### Density of states near the Fermi level and Fermi velocity of crystals of three elements

Calculated values only: density of states near the Fermi level and Fermi velocity of 12 crystals of three elements, obtained with VASP 6.6.1 at the revTPSS level. All calculations start from structures relaxed with PBEsol. Mean atomic mass follows from the chemical formula alone and is given for comparison.

```
crystal  structure  mean atomic mass (u)  DOS within 0.2 eV of the Fermi level (states/eV per atom)  mean Fermi velocity (×10⁵ m/s)
InCuAu2       Pmmm                143.08                                                       0.29                          11.387
LiZnAl        P4mm                 33.10                                                       0.35                           9.212
WMoB          P3m1                 96.87                                                       0.40                           5.831
SiPbSb2        R3m                119.70                                                       0.40                           6.487
SiPbAs2        R3m                 96.28                                                       0.45                           6.856
VMoN2        P-3m1                 43.73                                                       0.47                           4.960
V2GeO         Cmmm                 47.63                                                       0.65                           3.149
Cu2IN           C2                 67.00                                                       0.67                           3.354
ScCu2Pd     P4/mmm                 69.62                                                       0.82                           3.155
TiNbRu2     P4/mmm                 85.73                                                       0.83                           3.571
Ni2PCl        P3m1                 45.95                                                       0.93                           1.431
CoNiPd        I4mm                 74.68                                                       1.07                           2.385
```

The Fermi velocity mostly runs against the density of states near the Fermi level here, with some exceptions. TiNbRu2 and V2GeO go against this: TiNbRu2 has the higher density of states near the Fermi level (0.83 states/eV per atom against 0.65 states/eV per atom), yet its Fermi velocity is higher, 3.571 ×10⁵ m/s against 3.149 ×10⁵ m/s.